Calculations with CHGNet 0.3.0 in the chgnet package give the surface energy and mean nearest-neighbour distance of the 15 films that contain carbon shown in the table.

```
crystal	crystal structure	film	surface energy (J/m²)	mean nearest-neighbour distance (Å)
PtSi2SnC2(010)	Imm2	9.7 Å	1.2	1.9940
V2BC(110)	P4/mmm	8.4 Å	1.4	2.0252
CaCd2C3N6(010)	C2/m	5.3 Å	0.2	1.4907
Si2GeC(11-20)	R3m	10.0 Å	0.6	1.9924
Sc2SeC(11-20)	R-3m	5.3 Å	1.2	2.3686
Si3C(11-20)	P3m1	6.8 Å	0.7	1.9805
Ti2BC(100)	P2_1/m	8.7 Å	1.4	2.0222
NaC(110)	I4_1/acd	11.8 Å	0.3	1.9036
Sc3CoC4(100)	Immm	6.8 Å	1.2	1.8338
Al2CO(11-20)	P-6m2	5.1 Å	0.9	1.9387
YNi2B2C(100)	I4/mmm	7.1 Å	1.1	1.8209
NbWCN(010)	Cm	8.7 Å	1.7	2.1189
GeSn3C2(11-20)	P3m1	5.7 Å	0.4	2.0841
GeC(11-20)	R-3m	8.1 Å	0.4	1.7416
ZrTi2C3(10-10)	P-3m1	11.0 Å	2.8	2.1019
```

The surface energy is highest for ZrTi2C3(10-10) and lowest for CaCd2C3N6(010), at 2.8 J/m² and 0.2 J/m² respectively. A larger mean nearest-neighbour distance mostly goes with a higher surface energy in this table. Compare GeSn3C2(11-20) and Sc3CoC4(100): the mean nearest-neighbour distance is 2.0841 Å for GeSn3C2(11-20) and 1.8338 Å for Sc3CoC4(100), so GeSn3C2(11-20) has the larger mean nearest-neighbour distance. Its surface energy, however, is lower: 0.4 J/m² against 1.2 J/m². With mean nearest-neighbour distance values of 2.1189 Å and 2.0841 Å, NbWCN(010) and GeSn3C2(11-20) are almost equal in this respect. Their surface energies, 1.7 J/m² and 0.4 J/m², differ clearly. The 3 crystals that contain germanium have a mean surface energy of 0.5 J/m². The others have a mean of 1.2 J/m².